## Density and maximum zone-centre phonon frequency without LO shift in crystals of space group C2 that contain germanium, computed values

This table holds the density and maximum zone-centre phonon frequency without LO shift of 10 crystals of space group C2 that contain germanium. The numbers come from r2SCAN calculations run in the unnamed code.

```
crystal    density (g/cm³)  max. phonon at Γ, no LO shift (cm⁻¹)
Si2GeSnO8            3.439                                  1101
TaSi5Ge6             4.728                                   390
Si5Ge7               4.163                                   467
Si2GeO6              3.212                                  1121
Si5Ge6Sn             4.297                                   409
ZrSi5Ge6             4.071                                   394
Si3GeO8              2.752                                  1181
HfSi5Ge6             4.619                                   395
Si5Ge6Pb             4.779                                   408
Ge2CO6               4.213                                  1071
```

Si3GeO8 has the lowest density of all entries. Si5Ge6Pb has the highest density. Crystals with a higher density tend to have a lower maximum zone-centre phonon frequency without LO shift. Compare Si5Ge6Sn (density 4.297 g/cm³, maximum zone-centre phonon frequency without LO shift 409 cm⁻¹) with ZrSi5Ge6 (density 4.071 g/cm³, maximum zone-centre phonon frequency without LO shift 394 cm⁻¹). Si5Ge6Sn has the higher density, yet the higher maximum zone-centre phonon frequency without LO shift. Compare Si5Ge7 and Ge2CO6. The density is nearly equal (4.163 g/cm³ and 4.213 g/cm³). The maximum zone-centre phonon frequency without LO shift, however, is 467 cm⁻¹ and 1071 cm⁻¹. Of the crystals listed, 4 contain oxygen. Their density averages 3.404 g/cm³, against 4.443 g/cm³ for the others.